## The band gaps of crystals that contain sulfur

Calculations with r2SCANh in VASP have given us the band gaps of 9 crystals that contain sulfur, which are set out in the table below. The structures used here were relaxed beforehand with PBEsol. Unlike the other columns, the mean atomic mass was not calculated but taken from the formula of each crystal.

| crystal | structure | band gap (eV) | mean atomic mass (u) |
|---|---|---|---|
| Zn3HgSe2S2 | Amm2 | 1.90 | 77 |
| GeSnSeS3 | P1 | 2.81 | 61 |
| CdS | wurtzite | 2.29 | 72 |
| Sr4Se3S | Pm-3m | 3.19 | 77 |
| RbLiS | P6_3/mmc | 3.66 | 41 |
| CdHgS2 | P-4m2 | 1.23 | 94 |
| Mg2ZnHgSe2S2 | Amm2 | 2.34 | 67 |
| Zn2Pb2TeSe2S | P3m1 | 1.18 | 108 |
| LiAlS2 | R3m | 2.86 | 25 |

The band gap ranges from 1.18 eV for Zn2Pb2TeSe2S up to 3.66 eV for RbLiS. The table suggests that a higher mean atomic mass goes, more often than not, with a smaller band gap. The comparison between Sr4Se3S and Mg2ZnHgSe2S2 runs the other way. Although the mean atomic mass of Sr4Se3S is higher, at 77 u against 67 u, its band gap is larger, at 3.19 eV against 2.34 eV. Taking the mean band gap separately, we obtain 1.81 eV for the 3 crystals that contain zinc and 2.67 eV for all others.